Formation energy and maximum zone-centre phonon frequency without LO shift for a set of crystals that contain arsenic

This table gives calculated values of the formation energy and maximum zone-centre phonon frequency without LO shift for 11 crystals that contain arsenic. All values come from SevenNet-l3i5 calculations run in SevenNet.

\begin{tabular}{lrrr}
\hline
crystal & structure & formation energy (eV/atom) & max. phonon at Γ, no LO shift (cm⁻¹) \\
\hline
AlBiAsP & Pmm2 & -0.1129 & 381.9 \\
Al4As3P & Cm & -0.5299 & 391.6 \\
GaAs & wurtzite & -0.3352 & 217.6 \\
Ga7Sb2As5 & R3m & -0.2687 & 232.0 \\
Al2GaAsP2 & Cm & -0.5325 & 404.7 \\
Mn2AgAuAs2 & P-4m2 & 0.0558 & 209.2 \\
BaFe2AsP & I4mm & -0.7320 & 401.7 \\
Sr2NbAsO6 & P4/mmm & -2.3458 & 601.5 \\
ScAlAs2 & P4/mmm & -0.7199 & 240.6 \\
Ga3In4As7 & R3m & -0.2609 & 227.8 \\
Ca3TiAs2C & P-6m2 & -0.5073 & 475.5 \\
\hline
\end{tabular}

The highest formation energy in the table belongs to Mn2AgAuAs2 and the lowest formation energy to Sr2NbAsO6. As a tendency, a crystal with a higher formation energy has a lower maximum zone-centre phonon frequency without LO shift. AlBiAsP and GaAs go against this tendency. The formation energy is −0.1129 eV/atom for AlBiAsP and −0.3352 eV/atom for GaAs, so it is higher for AlBiAsP, but the maximum zone-centre phonon frequency without LO shift of AlBiAsP is higher: 381.9 cm⁻¹ compared with 217.6 cm⁻¹. A further exception appears when Ca3TiAs2C is compared with ScAlAs2. The formation energy of Ca3TiAs2C is higher, at −0.5073 eV/atom versus −0.7199 eV/atom, while the maximum zone-centre phonon frequency without LO shift of Ca3TiAs2C is higher, at 475.5 cm⁻¹ versus 240.6 cm⁻¹.